# Table of gap between filled and empty levels and maximum atomic spin moment for point defects in crystals that contain magnesium

The table lists the gap between filled and empty levels and maximum atomic spin moment of 13 point defects in crystals that contain magnesium, calculated with HSE06@PBE in GPAW 26.7.0. Structure relaxation was done separately, with PBEsol, before these runs.

<table>
<tr><th>crystal</th><th>crystal structure</th><th>defect</th><th>gap between filled and empty levels (eV)</th><th>max. spin moment of an atom (μB)</th></tr>
<tr><td>MgF2</td><td>P4_2/mnm</td><td>F interstitial, −2.4% biaxial strain in the (001) plane, cell of 25 atoms</td><td>3.7</td><td>0.35</td></tr>
<tr><td>MgCdF4</td><td>Cmmm</td><td>6.25% O, +1.5% biaxial strain in the (010) plane</td><td>3.6</td><td>0.52</td></tr>
<tr><td>Mg2SiO4</td><td>spinel</td><td>F interstitial, cell of 29 atoms</td><td>3.5</td><td>0.40</td></tr>
<tr><td>MgSiO3</td><td>C2/m</td><td>N-doped, cell of 30 atoms</td><td>2.7</td><td>0.28</td></tr>
<tr><td>Mg5ZnO6</td><td>C2/m</td><td>6.67% Au</td><td>1.8</td><td>0.46</td></tr>
<tr><td>Mg3H3N</td><td>Pm-3m</td><td>H vacancy, cell of 55 atoms</td><td>1.6</td><td>0.02</td></tr>
<tr><td>KMgF3</td><td>cubic perovskite</td><td>Hg-doped, cell of 35 atoms</td><td>1.3</td><td>0.44</td></tr>
<tr><td>MgZnSiO4</td><td>Imma</td><td>Sb-doped, cell of 28 atoms</td><td>1.3</td><td>0.24</td></tr>
<tr><td>MgZn3O4</td><td>Cm</td><td>N-doped, −2.4% biaxial strain in the (11-20) plane, cell of 32 atoms</td><td>1.3</td><td>0.23</td></tr>
<tr><td>MgZnSi2N4</td><td>P2_1</td><td>N vacancy (site 4 of 4), cell of 31 atoms</td><td>1.2</td><td>0.14</td></tr>
<tr><td>MgCdS2</td><td>R3m</td><td>As-doped, cell of 28 atoms</td><td>0.9</td><td>0.21</td></tr>
<tr><td>MgZnGe2O6</td><td>R3</td><td>Zn-on-Ge antisite (site 2 of 2), cell of 40 atoms</td><td>0.8</td><td>0.19</td></tr>
<tr><td>Mg2SiGeO6</td><td>Cm</td><td>F interstitial, cell of 31 atoms</td><td>0.6</td><td>0.19</td></tr>
</table>

The F interstitial in MgF2 has the largest gap between filled and empty levels in the table, 3.7 eV, and the F interstitial in Mg2SiGeO6 has the smallest gap between filled and empty levels, 0.6 eV. Crystals with a larger gap between filled and empty levels mostly have a larger maximum atomic spin moment as well. The H vacancy in Mg3H3N and As-doped MgCdS2 go against this tendency. The H vacancy in Mg3H3N has the larger gap between filled and empty levels (1.6 eV against 0.9 eV), yet its maximum atomic spin moment is smaller: 0.02 μB against 0.21 μB. The mean gap between filled and empty levels is 2.9 eV among the 3 crystals that contain fluorine and 1.6 eV among the rest.